# Calculated outward shift of the neighbours and defect formation energy for zirconium vacancies

We calculated the outward shift of the neighbours and defect formation energy of 9 zirconium vacancies. The method was r2SCAN. The program was VASP. The results are collected in the table below.

```
crystal,crystal structure,defect,mean outward shift of neighbours (Å),defect formation energy (eV)
ZrPd3,Cu3Au type,"Zr vacancy, cell of 31 atoms",0.00,-0.5
ZrAs2,Pnma,"Zr vacancy, cell of 23 atoms",-0.01,4.5
ZrHfO4,P-4m2,"Zr vacancy, cell of 23 atoms",0.02,16.8
ZrSe2,P2_1/c,"Zr vacancy, cell of 23 atoms",0.11,6.6
Zr2TiPtSi4,Pm,"Zr vacancy (14-fold site), cell of 31 atoms",-0.03,3.3
ZrC,zinc blende,"Zr vacancy, cell of 31 atoms",0.35,7.5
ZrCoBi,half-Heusler,"Zr vacancy, cell of 23 atoms",0.01,3.4
ZrNbO4,P-4m2,"Zr vacancy, cell of 23 atoms",0.33,4.9
BaZrO3,cubic perovskite,"Zr vacancy, cell of 39 atoms",0.10,17.3
```

The defect formation energy and the outward shift of the neighbours tend to move together. Where the defect formation energy is higher, the outward shift of the neighbours is usually larger too. A few crystals may not follow this. The trend has exceptions, and the Zr vacancy in ZrHfO4 and the Zr vacancy in ZrNbO4 are one example. The Zr vacancy in ZrHfO4 has a higher defect formation energy than the Zr vacancy in ZrNbO4 (16.8 eV versus 4.9 eV). Still, the outward shift of the neighbours of the Zr vacancy in ZrHfO4 is smaller (0.02 Å versus 0.33 Å). Let us start with the outward shift of the neighbours. The Zr vacancy in ZrC has the largest outward shift of the neighbours in the table, at 0.35 Å. The Zr vacancy in Zr2TiPtSi4 has the smallest, at −0.03 Å.